### Table of substitution energy, density of states near the Fermi level and distance to the site's neighbours for cadmium-doped crystals

Calculations with r2SCAN in the unnamed plane-wave code gave the substitution energy, density of states near the Fermi level and distance to the site's neighbours of 14 cadmium-doped crystals, which are listed in the table.

```
crystal,crystal structure,defect,substitution energy (eV),DOS within 0.4 eV of the Fermi level (states/eV per atom),mean distance to neighbours (Å)
LaCu7O12,Im-3,"Cd-doped, cell of 40 atoms",0.0,0.352,2.167
WN,WC type,"Cd-doped, cell of 36 atoms",0.4,0.373,2.345
Ga4SbAs2N,Pmm2,"Cd-doped, cell of 32 atoms",-0.2,0.067,2.435
Al4CuPt3,R3,"Cd-doped, cell of 32 atoms",1.3,0.239,2.744
AlPd,CsCl type,"Cd-doped, cell of 32 atoms",0.9,0.313,2.760
InRh,CsCl type,"Cd-doped, cell of 32 atoms",0.2,0.448,2.807
MnAl12,Im-3,"Cd-doped, cell of 26 atoms",0.8,0.299,2.833
Pd5GeSn,P4/mmm,"Cd-doped, cell of 28 atoms",0.6,0.236,2.851
AgPd2Sn,P4/mmm,"Cd-doped, cell of 32 atoms",0.5,0.451,2.888
LiNi2P2,I4/mmm,"Cd-doped, cell of 25 atoms",1.8,0.478,2.928
Zn3Ag3Sn2,Pmm2,"Cd-doped, cell of 32 atoms",-0.6,0.271,2.978
ScGaInSb3,I4mm,"Cd-doped, cell of 30 atoms",0.3,0.425,3.010
Nb2GaC,P6_3/mmc,"Cd-doped, cell of 32 atoms",1.1,0.390,3.024
LaAg2,Imma,"Cd-doped, cell of 24 atoms",-0.1,0.754,3.179
```

Knowing the density of states near the Fermi level of a crystal here gave no clear indication of its substitution energy. Each defect was neutral, and its energy was referenced to the pure elements with which atoms were exchanged.